Crystals of space group P6_3/mmc, minimum optical phonon frequency and volume per atom

Calculated minimum optical phonon frequency and volume per atom for 6 crystals of space group P6_3/mmc (PBE, CP2K 2026.2).

```
crystal	min. optical phonon at Γ (cm⁻¹)	volume per atom (Å³)
Ti3Al	140.43	16.73
Al3Ge	60.94	17.34
WP2	72.52	16.74
P2Te	-68.81	26.83
MoN2	159.70	9.58
HfTiSi	110.10	16.79
```

Range of volume per atom: from 9.58 Å³ for MoN2 up to 26.83 Å³ for P2Te. In crystals whose volume per atom is larger, the minimum optical phonon frequency is mostly lower. Against the trend, HfTiSi has a minimum optical phonon frequency of 110.10 cm⁻¹, higher than the 72.52 cm⁻¹ of WP2, even though its volume per atom of 16.79 Å³ is larger than the 16.74 Å³ of WP2.

Measured volumes are usually a little smaller than those from PBE, so its densities run slightly low. The table gives imaginary frequencies as negative numbers. A structure with such a mode is not stable in this form.